Density, formation energy and mean nearest-neighbour distance of crystals that contain germanium

For this exercise we computed the density, formation energy and mean nearest-neighbour distance of 12 crystals that contain germanium with LDA, using SIESTA, and collected the results in the following table. Unlike the other columns, the mean atomic mass was not calculated but simply follows from the formula of each crystal. Volumes calculated with LDA are usually slightly smaller than measured, which makes the densities slightly too high.

\begin{tabular}{lrrrrr}
\hline
crystal & structure & mean atomic mass (u) & density (g/cm³) & formation energy (eV/atom) & mean nearest-neighbour distance (Å) \\
\hline
GeC & P6\_3/mmc & 42 & 4.548 & 0.9654 & 1.86 \\
Ge7C & C2/m & 65 & 5.508 & 0.2948 & 2.17 \\
SiGe2P4 & P2\_1/m & 42 & 3.152 & 0.2304 & 2.30 \\
Ni3IrSi2Ge2 & Pm & 71 & 9.172 & -0.4698 & 2.31 \\
Co3Mo3SiGe2 & P-6 & 71 & 9.295 & -0.2704 & 2.36 \\
SiGe2 & I4\_1/amd & 58 & 4.429 & 0.0106 & 2.40 \\
NiPdIr2SiGe3 & Pm & 99 & 11.406 & -0.4356 & 2.40 \\
Pd2Pt2Si3Ge & Pm & 95 & 10.593 & -0.6271 & 2.44 \\
ZrTi3Si3Ge & Pm & 49 & 5.331 & -0.8429 & 2.51 \\
Ge2BiSb3Se8 & R3m & 97 & 6.428 & -0.2825 & 2.79 \\
GeTe & zinc blende & 100 & 4.550 & 0.2624 & 2.87 \\
Ge2SbPTe5 & P3m1 & 104 & 6.452 & -0.0475 & 2.90 \\
\hline
\end{tabular}

If you plot the mean atomic mass against the mean nearest-neighbour distance, most points follow a rising trend, so a larger mean nearest-neighbour distance usually means a higher mean atomic mass. You can see an exception in ZrTi3Si3Ge and Ni3IrSi2Ge2: ZrTi3Si3Ge has the larger mean nearest-neighbour distance of the two, 2.51 Å compared with 2.31 Å, and still its mean atomic mass (49 u) is lower than that of Ni3IrSi2Ge2 (71 u). The mean nearest-neighbour distance is largest for Ge2SbPTe5, at 2.90 Å, and smallest for GeC, at 1.86 Å. In mean nearest-neighbour distance, Co3Mo3SiGe2 and NiPdIr2SiGe3 hardly differ (2.36 Å against 2.40 Å). In mean atomic mass, however, they do: 71 u for Co3Mo3SiGe2, 99 u for NiPdIr2SiGe3.